For 11 point defects in crystals that contain oxygen, the gap between filled and empty levels and distance to the site's neighbours given here were calculated with PBE, using VASP 6.6.1.

| crystal | crystal structure | defect | gap between filled and empty levels (eV) | mean distance to neighbours (Å) |
|---|---|---|---|---|
| WO3 | Im-3 | 25% Nb | 0.000 | 1.9710 |
| ZnIn2GeO6 | R-3 | Bi-doped, cell of 40 atoms | 0.000 | 2.2032 |
| ZrTiSn2O6 | R3m | In-doped, cell of 40 atoms | 0.000 | 2.0999 |
| In2O3 | R-3c | Hg-doped, cell of 30 atoms | 0.000 | 2.3482 |
| CeO2 | I4/mmm | H-doped, +1.6% biaxial strain in the (001) plane, cell of 24 atoms | 0.000 | 2.4346 |
| BaTiO3 | R3m | V-doped, cell of 35 atoms | 0.089 | 1.8436 |
| Mg2ZnO3 | C2/c | Cu-doped, cell of 36 atoms | 0.321 | 2.1644 |
| Si3SnO8 | C2/m | 12.5% N | 0.792 | 1.9118 |
| Ba2TiSnO6 | Fm-3m | Pb-doped, cell of 40 atoms | 1.444 | 2.1690 |
| ZrTiPb2O6 | P4mm | Hf-doped, cell of 40 atoms | 2.443 | 2.0651 |
| Hf3GeO8 | P-43m | 8.33% Zr | 4.083 | 2.2333 |

In this table, the gap between filled and empty levels and the distance to the site's neighbours show no clear relation to each other.